# The electron affinity, minimum direct gap and ionisation energy of films that contain magnesium

The table below lists the electron affinity, minimum direct gap and ionisation energy of 11 films that contain magnesium, calculated with HSE06@PBE in GPAW. The crystal structures used in these calculations had previously been relaxed with r2SCAN.

```
crystal          crystal structure    film  electron affinity (eV)  minimum direct gap (eV)  ionisation energy (eV)
MgCd2S3(010)                  Imm2   6.1 Å                     3.6                     3.15                   6.789
MgS2(11-20)                   R-3m   9.8 Å                     3.5                     2.28                   5.639
MgHf2O5(010)                  Cmcm  10.3 Å                     3.2                     5.13                   8.345
MgCd2Te2Se(010)                 Cm   4.5 Å                     3.2                     3.03                   6.221
MgSe(110)              zinc blende  12.6 Å                     3.2                     3.68                   6.859
MgZnTe2(11-20)                P3m1   6.6 Å                     3.0                     3.13                   6.075
MgPbS2(010)                   Pmmn  17.1 Å                     2.9                     2.42                   4.967
Mg2Si(111)            antifluorite   7.3 Å                     2.5                     1.79                   3.675
Mg4Zn3O7(100)                 C2/m   9.5 Å                     2.4                     4.18                   5.721
MgS(001)                 rock salt  12.9 Å                     2.3                     4.23                   6.162
MgF2(101)                   rutile   5.2 Å                     2.0                     8.31                  10.273
```

Of all entries, MgF2(101) shows the largest minimum direct gap and Mg2Si(111) the smallest, with values of 8.31 eV and 1.79 eV. A crystal with a larger minimum direct gap usually also has a higher ionisation energy, with some exceptions. Mg4Zn3O7(100) and MgCd2Te2Se(010) run against this tendency. Mg4Zn3O7(100) has the larger minimum direct gap of the two (4.18 eV and 3.03 eV), while its ionisation energy is lower (5.721 eV and 6.221 eV).